What follows is a table of 12 point defects in crystals that contain oxygen together with their maximum shift of a host atom and maximum gap near the Fermi level, each value calculated with r2SCAN in VASP 6.6.1.

| crystal | crystal structure | defect | max. shift of a host atom (Å) | max. gap near the Fermi level (eV) |
|---|---|---|---|---|
| MgZn2Cd3O6 | P3m1 | Zn-on-Cd antisite (site 3 of 3), cell of 48 atoms | 0.283 | 0.5 |
| Mg2ZnO3 | P-3m1 | O vacancy (next to 6 Mg), cell of 23 atoms | 0.014 | 1.5 |
| AlGaIn2O6 | Cm | O vacancy (next to 2 Al and 1 In), cell of 29 atoms | 0.534 | 1.7 |
| TiO2 | P2_1/c | O vacancy (3-fold site), cell of 23 atoms | 0.185 | 2.5 |
| K2ZrO3 | Pnma | O vacancy (next to 2 Zr), cell of 23 atoms | 0.104 | 2.7 |
| Sc2AsPO8 | I-4m2 | O vacancy (next to 1 P), cell of 35 atoms | 0.190 | 2.9 |
| AlInO3 | R3c | In-on-Al antisite, cell of 40 atoms | 0.194 | 3.1 |
| Li3ClO | Pm-3m | O vacancy, cell of 39 atoms | 0.070 | 3.1 |
| SrZrTeO6 | P312 | Li interstitial, cell of 28 atoms | 0.104 | 3.2 |
| AlGa2InO6 | R3 | Ga-on-Al antisite, cell of 40 atoms | 0.069 | 3.3 |
| MgO2 | Pa-3 | Mg vacancy, cell of 23 atoms | 0.109 | 3.9 |
| Si2N2O | Cmc2_1 | O vacancy, cell of 29 atoms | 0.255 | 4.9 |

Looking at the maximum gap near the Fermi level column, the O vacancy in Si2N2O stands at the top with 4.9 eV, whereas the Zn-on-Cd antisite in MgZn2Cd3O6, at 0.5 eV, has the smallest maximum gap near the Fermi level of the table. The maximum gap near the Fermi level gives little indication of the maximum shift of a host atom here, since the two do not follow each other in any clear way. Averaged over the 3 crystals that contain magnesium, the maximum gap near the Fermi level is 2.0 eV. For the rest of the table the mean is 3.0 eV.